Here we look at 10 films that contain iron. Their surface energy and mean nearest-neighbour distance were calculated in the chgnet package with CHGNet 0.3.0, and the table below shows the results.

```
crystal        crystal structure    film  surface energy (J/m²)  mean nearest-neighbour distance (Å)
FeNi(110)                 P4/mmm  10.7 Å                  1.354                               2.4763
FeSb(10-10)            NiAs type   3.4 Å                  0.760                               2.5671
Fe2Si(10-10)               P-3m1  13.6 Å                  1.293                               2.3396
Fe3Co2(0001)                R-3m   4.1 Å                  1.604                               2.3580
Fe2MoB4(001)                Immm  18.7 Å                  1.100                               1.9382
FePd(110)                 P4/mmm   3.8 Å                  0.970                               2.5268
FeCoPt(11-20)               P3m1   5.3 Å                  1.296                               2.4295
Fe2C(001)                   Pnnm   5.6 Å                  1.874                               1.8985
FeSe(10-10)            NiAs type   9.9 Å                  0.344                               2.5046
FeNiB2(010)                 Amm2   8.6 Å                  1.536                               1.9457
```

Crystals with a larger mean nearest-neighbour distance tend to have a lower surface energy. You can see an exception in FeNi(110) and Fe2MoB4(001): FeNi(110) has the larger mean nearest-neighbour distance of the two, 2.4763 Å compared with 1.9382 Å, and still its surface energy (1.354 J/m²) is higher than that of Fe2MoB4(001) (1.100 J/m²). Although the mean nearest-neighbour distance of FePd(110) (2.5268 Å) is close to that of FeSe(10-10) (2.5046 Å), the surface energy is 0.970 J/m² for FePd(110) and 0.344 J/m² for FeSe(10-10).